# Notes on crystals with the rock-salt structure: formation energy and lattice parameter a

We look at 10 crystals with the rock-salt structure in this table. The formation energy and lattice parameter a were calculated with vdW-DF-C09, using SIESTA. Unlike the other columns, the mean atomic mass depends only on the formula.

| crystal | formation energy (eV/atom) | a (Å) | mean atomic mass (u) |
|---|---|---|---|
| SnSb | −0.0513 | 6.144 | 120 |
| GeS | −0.5450 | 5.406 | 52 |
| TiC | −1.0296 | 4.308 | 30 |
| CsCl | −2.3984 | 6.838 | 84 |
| SnS | −0.6803 | 5.798 | 75 |
| KH | −0.3894 | 5.606 | 20 |
| SnP | −0.0939 | 5.570 | 75 |
| CdSe | −0.5186 | 5.653 | 96 |
| ZnO | −1.7195 | 4.253 | 41 |
| SnAs | −0.1279 | 5.783 | 97 |

In most cases a higher mean atomic mass goes with a larger lattice parameter a. Compare GeS with KH. The mean atomic mass is 52 u for GeS and 20 u for KH. By the tendency, you would expect the opposite of what we find: the lattice parameter a of GeS is smaller, 5.406 Å against 5.606 Å.

Of all crystals here, CsCl has the largest lattice parameter a: 6.838 Å. ZnO has the smallest lattice parameter a: 4.253 Å. Look at SnP 5.570 Å, SnAs 5.783 Å, SnSb 6.144 Å. One element goes down the group, and the lattice parameter a grows step by step.